The mean nearest-neighbour distance and estimated Vickers hardness given here for 6 crystals of space group Pm were calculated, with MACE-MPA-0+D3(BJ) as the method and MACE 0.3.16 as the code.

| crystal | mean nearest-neighbour distance (Å) | estimated Vickers hardness (GPa) |
|---|---|---|
| Ga3SbAs2 | 2.49 | 4 |
| AlGaIn2Sb3As | 2.62 | 3 |
| In3SbAs2 | 2.68 | 3 |
| Al2Ga5InSb2P6 | 2.40 | 4 |
| Al2Ga2InP5 | 2.37 | 6 |
| Si3Ge2SnN8 | 1.78 | 11 |

The mean nearest-neighbour distance ranges from 1.78 Å for Si3Ge2SnN8 to 2.68 Å for In3SbAs2. As a rule, the estimated Vickers hardness tends to be lower where the mean nearest-neighbour distance is larger.